**Computed electron affinity, ionisation energy and band gap of some films that contain germanium**

Here we compare 12 films that contain germanium by their electron affinity, ionisation energy and band gap. The values are not measured but calculated, with PBE in GPAW 26.7.0. All structures had first been relaxed with r2SCAN, and the calculations were then done on them.

| crystal | crystal structure | film | electron affinity (eV) | ionisation energy (eV) | band gap (eV) |
|---|---|---|---|---|---|
| SiGe3(11-20) | R3m | 4.0 Å, H-capped | 2.62 | 4.826 | 2.20 |
| Si3Ge(11-20) | R3m | 3.9 Å, H-capped | 2.90 | 5.032 | 2.13 |
| SiGe(11-20) | P-6m2 | 7.8 Å, H-capped | 3.25 | 4.754 | 1.50 |
| Si2Ge(100) | Imm2 | 7.8 Å, H-capped | 3.25 | 4.536 | 1.28 |
| GeSnSeS(11-20) | R3m | 8.0 Å | 3.67 | 4.593 | 0.93 |
| GeSnTe2(010) | Cm | 12.9 Å | 4.04 | 4.693 | 0.66 |
| MgGeN2(11-20) | R3m | 9.6 Å | 4.06 | 4.837 | 0.77 |
| Tl2CdGeTe4(100) | I-42m | 12.5 Å | 4.45 | 5.272 | 0.82 |
| GeO2(101) | rutile | 7.3 Å | 4.84 | 7.033 | 2.19 |
| SiGeO4(100) | P2_1 | 13.0 Å | 5.15 | 6.523 | 1.38 |
| SiGeSnN4(010) | P2_1/m | 4.7 Å | 5.50 | 5.663 | 0.16 |
| ZrGeO4(010) | Cmmm | 13.4 Å | 6.00 | 7.288 | 1.29 |

The highest ionisation energy in the table belongs to ZrGeO4(010), at 7.288 eV, and the lowest to Si2Ge(100), at 4.536 eV. By and large, ionisation energy and electron affinity rise together in this table, with a higher ionisation energy usually meaning a larger electron affinity. Compare Si3Ge(11-20) with GeSnTe2(010). The ionisation energy of Si3Ge(11-20) is 5.032 eV, that of GeSnTe2(010) 4.693 eV, and yet the electron affinity of Si3Ge(11-20) (2.90 eV) is smaller than that of GeSnTe2(010) (4.04 eV). A similar departure is seen with SiGe3(11-20) and GeSnSeS(11-20). The ionisation energy of SiGe3(11-20) is higher than that of GeSnSeS(11-20), 4.826 eV against 4.593 eV, but its electron affinity, 2.62 eV, is smaller than that of GeSnSeS(11-20), which is 3.67 eV. Averaged over the 3 crystals that contain oxygen, the ionisation energy is 6.948 eV. Over the remaining crystals it is 4.912 eV.